You'll find 12 point defects in crystals that contain oxygen listed below together with their change in volume per atom, maximum gap near the Fermi level and distance to the site's neighbours, each calculated with PBE using VASP.

| crystal | crystal structure | defect | change in volume (%) | max. gap near the Fermi level (eV) | mean distance to neighbours (Å) |
|---|---|---|---|---|---|
| Si3GeO8 | Pmmm | 6.25% Cl | 10.300 | 2.4 | 2.1680 |
| ZrTiPb2O6 | Pmm2 | 8.33% P | 8.705 | 0.9 | 2.7580 |
| LiRhO2 | Fd-3m | Cd-doped, cell of 32 atoms | 4.921 | 0.4 | 2.3011 |
| InHO2 | Pmn2_1 | Zr-doped, cell of 32 atoms | 2.392 | 2.0 | 2.1574 |
| BaTiFe2O6 | R3 | Nb-doped, cell of 40 atoms | 1.653 | 0.8 | 2.0208 |
| AlGa2InO6 | R3 | Mg-doped, cell of 40 atoms | 1.650 | 2.4 | 2.0982 |
| MgZn3O4 | Pm-3m | Al-doped, cell of 32 atoms | 0.478 | 0.9 | 1.9763 |
| AlCo2O4 | Imma | Zn-doped, cell of 28 atoms | 0.370 | 0.4 | 1.9666 |
| ZnO | wurtzite | 12.5% Al | -0.435 | 0.8 | 1.8223 |
| K2TaNbO6 | Fm-3m | Mo-doped, cell of 40 atoms | -0.648 | 1.2 | 1.9737 |
| PbTiO3 | I4/m | Al-doped, cell of 40 atoms | -2.723 | 2.4 | 1.9021 |
| In2Ge2O7 | C2/m | Si-doped, cell of 33 atoms | -4.067 | 1.5 | 1.8365 |

The distance to the site's neighbours ranges from 1.8223 Å for ZnO with 12.5% Al up to 2.7580 Å for ZrTiPb2O6 with 8.33% P. There is a general tendency for the distance to the site's neighbours to be larger where the change in volume per atom is larger. The trend breaks down for ZnO with 12.5% Al and Al-doped PbTiO3. Although ZnO with 12.5% Al has the larger change in volume per atom of the two (-0.435 % and -2.723 %), its distance to the site's neighbours is smaller than that of Al-doped PbTiO3 (1.8223 Å and 1.9021 Å).